## Calculated work function and mean nearest-neighbour distance of films with (001) faces that contain silicon

Below are calculated values for 8 films with (001) faces that contain silicon. The table gives the work function and mean nearest-neighbour distance, computed with PBEsol in GPAW 26.7.0.

| crystal | crystal structure | film | work function (eV) | mean nearest-neighbour distance (Å) |
|---|---|---|---|---|
| RuSi(001) | P2_13 | 4.7 Å | 4.7 | 2.386 |
| Ru2SiGe(001) | P2_1 | 9.5 Å | 4.6 | 2.398 |
| MgAlCuSi(001) | – | 7 Å, Si at the surface | 3.6 | 2.457 |
| NaSi2(001) | P4_132 | 8.0 Å | 3.0 | 2.573 |
| Ti2SiGe3(001) | P2/c | 6.5 Å | 4.1 | 2.587 |
| HfTa2Si6(001) | C222 | 19.9 Å | 4.2 | 2.588 |
| SrSi2(001) | P4_132 | 6.5 Å | 3.4 | 2.613 |
| HfTi2Ta2Si2Ge2(001) | – | 13 Å, Ti at the surface | 4.9 | 2.628 |

At the top of the range in mean nearest-neighbour distance is HfTi2Ta2Si2Ge2(001), with 2.628 Å. At the bottom is RuSi(001), with 2.386 Å. Here the mean nearest-neighbour distance and the work function seem unrelated. Neither tracks the other in a clear way.